Crystals of space group P4/mmm that contain tin: calculated volume per atom and extinction coefficient at 589 nm

We report the volume per atom and extinction coefficient at 589 nm of 9 crystals of space group P4/mmm that contain tin, calculated at the PBEsol level with VASP.

\begin{tabular}{lrr}
\hline
crystal & volume per atom (Å³) & extinction coefficient at 589 nm \\
\hline
HfSnPb2O6 & 13.70 & 0.0 \\
ZrSnPb2O6 & 13.89 & 0.0 \\
Sr2ZrSnO6 & 13.76 & 0.0 \\
ZrGe2SnO6 & 13.30 & 0.1 \\
Ca6SiSnO2 & 21.05 & 1.7 \\
CoNi6Sn & 11.43 & 4.1 \\
Ni6PtSn & 12.03 & 4.2 \\
FeNi6Sn & 11.53 & 4.2 \\
MnNi6Sn & 11.60 & 4.3 \\
\hline
\end{tabular}

Averaged over the 5 crystals that contain oxygen, the extinction coefficient at 589 nm is 0.4. For the other crystals the mean is 4.2. In broad terms, the extinction coefficient at 589 nm tends to be lower where the volume per atom is larger. One exception is Ca6SiSnO2 relative to HfSnPb2O6. The volume per atom is 21.05 Å³ for Ca6SiSnO2 and 13.70 Å³ for HfSnPb2O6, but the extinction coefficient at 589 nm of Ca6SiSnO2, 1.7, is higher than the 0.0 of HfSnPb2O6.